### Computed net spin moment per atom, formation energy and mean nearest-neighbour distance for a set of crystals that contain magnesium

For 10 crystals that contain magnesium, the net spin moment per atom, formation energy and mean nearest-neighbour distance were calculated with PBEsol, using the unnamed code. The results are given in the table below.

| crystal | structure | net moment per atom (μB) | formation energy (eV/atom) | mean nearest-neighbour distance (Å) |
|---|---|---|---|---|
| MgMnSeS | R3m | 1.2 | -0.83 | 2.61 |
| MgFeF4 | Cmmm | 0.7 | -2.67 | 2.00 |
| MgNiO2 | R-3m | 0.5 | -1.67 | 2.09 |
| Mg2Co | P6_222 | 0.3 | 0.07 | 2.61 |
| MgCd2NiO4 | P3m1 | 0.3 | -1.24 | 2.02 |
| Mg2CoIr5B2 | P4/mbm | 0.2 | -0.35 | 2.28 |
| MgGa6Co6 | P6/mmm | 0.2 | -0.24 | 2.46 |
| LiMg14Ti | Amm2 | 0.0 | 0.05 | 3.06 |
| Mg3VO4 | Pm-3m | 0.0 | -2.47 | 2.11 |
| MgCoHg2O4 | Cm | 0.0 | -0.88 | 2.01 |

There is no clear connection between the net spin moment per atom and the formation energy of these crystals.